### Defect formation energy and outward shift of the neighbours for point defects in crystals that contain indium

The defect formation energy and outward shift of the neighbours of 10 point defects in crystals that contain indium were calculated with PET-OMat-S in UPET 0.3.1 and are listed below.

```
crystal	crystal structure	defect	defect formation energy (eV)	mean outward shift of neighbours (Å)
AlIn3O6	R3	Al vacancy, cell of 39 atoms	11.95	0.3
Sc3InN4	P4/mmm	Sc vacancy (site 2 of 2), cell of 31 atoms	8.97	0.1
AlIn3AsP3	Pm	In vacancy (site 1 of 3), cell of 31 atoms	4.02	-0.2
Al5InP6	C222	In-on-P antisite (next to 4 Al), cell of 24 atoms	3.84	0.2
In3AsP2	Pmm2	In-on-As antisite, cell of 24 atoms	2.08	0.1
Al2Ga2In3Sb7	R3m	In vacancy (site 2 of 3), cell of 41 atoms	1.90	-0.4
Ga2In2SbP3	Cmm2	Ga-on-Sb antisite, cell of 32 atoms	1.12	-0.1
YIn5Co	P4/mmm	Co vacancy, cell of 27 atoms	0.48	0.0
In2PN	R3m	P-on-In antisite (next to 1 N), cell of 28 atoms	-0.54	-0.4
AlInB2P4	R3m	In vacancy, cell of 31 atoms	-0.56	-0.5
```

The outward shift of the neighbours tends to be larger where the defect formation energy is higher. An exception: the defect formation energy of the In vacancy in AlIn3AsP3 is higher than that of the In-on-As antisite in In3AsP2 (4.02 eV against 2.08 eV), but its outward shift of the neighbours is smaller (-0.2 Å against 0.1 Å). The largest outward shift of the neighbours belongs to the Al vacancy in AlIn3O6, at 0.3 Å. The smallest belongs to the In vacancy in AlInB2P4, at -0.5 Å.